Density, density of states near the Fermi level and formation energy for crystals of four elements

Using SIESTA 5.4.2 with PBEsol, we calculated the density, density of states near the Fermi level and formation energy of 12 crystals of four elements, and the results are collected in the table. Mean atomic mass is not a calculated result but follows from the chemical formula.

```
crystal            density (g/cm³)  DOS within 0.2 eV of the Fermi level (states/eV per atom)  mean atomic mass (u)  formation energy (eV/atom)
Ba2HfTaO6 (Fm-3m)            8.723                                                      0.189                    73                       -3.44
Sr2VMnO6 (P4/mmm)            5.693                                                      0.197                    38                       -2.87
ZrTiMoN3 (P3m1)              7.410                                                      0.488                    46                       -1.62
Li2FeCuO4 (I-4m2)            4.831                                                      0.484                    25                       -1.46
HfNb2WN4 (P-6m2)            11.827                                                      0.341                    76                       -1.36
TiNbCN (R3m)                 6.737                                                      0.334                    42                       -1.34
Zn2CuGeO4 (R3m)              5.697                                                      0.362                    41                       -1.11
Y2Ni3SbCl (R3m)              6.746                                                      0.597                    73                       -0.56
ZrCoSiGe (Pm)                6.847                                                      0.538                    63                       -0.43
Ga2In2GeTe5 (R3m)            6.594                                                      0.406                   108                       -0.23
NaTi2SbC (P4/mmm)            5.186                                                      0.810                    50                       -0.22
VNiSi2Ge2 (F222)             6.429                                                      0.795                    52                       -0.05
```

Across the table, mean atomic mass mostly increases along with density, so a higher density tends to mean a higher mean atomic mass. For ZrTiMoN3 (density 7.410 g/cm³, mean atomic mass 46 u) and Ga2In2GeTe5 (density 6.594 g/cm³, mean atomic mass 108 u), the tendency fails: the higher density belongs to ZrTiMoN3, yet its mean atomic mass is lower. More room per atom decides the case of Ga2In2GeTe5 and ZrTiMoN3: 27.19 Å³ against 10.35 Å³. With density equal to mean atomic mass over volume per atom, this makes Ga2In2GeTe5 the less dense crystal despite its heavier atoms. The 3 crystals that contain nitrogen have a mean density of 8.658 g/cm³, the others one of 6.305 g/cm³. At 11.827 g/cm³, the density of HfNb2WN4 is the highest listed. Li2FeCuO4 sits at the other end with 4.831 g/cm³.